## Crystals that contain lanthanum: density, formation energy and volume per atom

Below are the density, formation energy and volume per atom of 18 crystals that contain lanthanum. They were calculated with MACE-MPA-0. The program was MACE 0.3.16. The mean atomic mass is not a result of the calculations. It follows from the formula of each crystal.

```
crystal             density (g/cm³)  mean atomic mass (u)  formation energy (eV/atom)  volume per atom (Å³)
NaLaTi2O6 (P4/mmm)            4.910                  35.4                       -3.19                  12.0
La2ScAlO6 (P4/mmm)            6.022                  44.6                       -3.46                  12.3
SrLaAlO4 (I4mm)               5.845                  45.4                       -3.31                  12.9
La2YNbO7 (Ama2)               5.904                  52.0                       -3.45                  14.6
NaLaZrHfO6 (I-4)              6.388                  52.8                       -3.35                  13.7
Sr2LaHfO6 (Fm-3m)             5.818                  58.9                       -3.03                  16.8
KLa2TaO6 (P4mm)               6.298                  59.4                       -3.11                  15.7
La2YTaO7 (Cmmm)               6.628                  60.0                       -3.49                  15.0
La2NbCoS6 (P4/mmm)            5.057                  62.2                       -1.16                  20.4
La3Y3TaNbS14 (P1)             4.447                  63.9                       -1.69                  23.9
LaLuTa2O8 (C2)                8.560                  67.0                       -3.42                  13.0
La2TiPtS6 (Fm-3m)             5.506                  71.3                       -1.15                  21.5
LaYRu4P4 (C2/m)               7.622                  75.6                       -1.04                  16.5
LaNi2SiSn (I4mm)              7.120                  80.6                       -0.64                  18.8
LaScSb (I4/mmm)               5.876                 101.9                       -0.89                  28.8
La10Si3Ge3 (P-62m)            5.984                 105.7                       -0.64                  29.3
LaAlPt2Si (P4/nmm)           10.088                 116.8                       -1.12                  19.2
LaBiTe2O (P4/nmm)             6.943                 123.8                       -1.64                  29.6
```

Of the crystals in the table, 10 contain oxygen. For these, the formation energy averages -3.15 eV/atom. For the rest, it averages -1.04 eV/atom. The table shows a tendency. The mean atomic mass mostly grows with the formation energy. NaLaTi2O6 and La2YTaO7 go against this tendency. The formation energy of NaLaTi2O6 is higher, at -3.19 eV/atom against -3.49 eV/atom. Yet its mean atomic mass is lower, at 35.4 u against 60.0 u.